## How point defects in crystals that contain aluminium compare in maximum gap near the Fermi level and defect formation energy

This table gathers 7 point defects in crystals that contain aluminium and gives the maximum gap near the Fermi level and defect formation energy of each, as PBEsol predicts them in GPAW 26.7.0.

| crystal | crystal structure | defect | max. gap near the Fermi level (eV) | defect formation energy (eV) |
|---|---|---|---|---|
| AlBN2 | R3m | Al-on-B antisite, cell of 28 atoms | 2.9 | -1.163 |
| YSc2Al3N6 | C2/m | Y-on-Sc antisite, cell of 36 atoms | 0.9 | 1.137 |
| Al2SbAs | C222 | Sb-on-As antisite (site 2 of 2), cell of 24 atoms | 0.9 | 0.737 |
| Sc2AlInN4 | P3m1 | Sc-on-Al antisite, cell of 32 atoms | 1.8 | -1.396 |
| Al3InP4 | P-43m | In-on-Al antisite, cell of 32 atoms | 1.5 | 0.760 |
| Al2SeS | – | Al-on-Se antisite, sheet, cell of 36 atoms | 0.9 | 3.925 |
| AlAs | wurtzite | Li interstitial, cell of 49 atoms | 1.6 | 0.430 |

The table shows an opposing tendency: a higher defect formation energy usually goes with a smaller maximum gap near the Fermi level. Compare the Al-on-B antisite in AlBN2 with the Sc-on-Al antisite in Sc2AlInN4. The defect formation energy is higher for the Al-on-B antisite in AlBN2, -1.163 eV against -1.396 eV, and still the maximum gap near the Fermi level of the Al-on-B antisite in AlBN2 is larger: 2.9 eV against 1.8 eV. Among the crystals, 3 contain nitrogen. Their mean maximum gap near the Fermi level is 1.9 eV, against 1.2 eV for all the others.

The defects carry no charge. Their energies treat atoms as exchanged with the pure elements.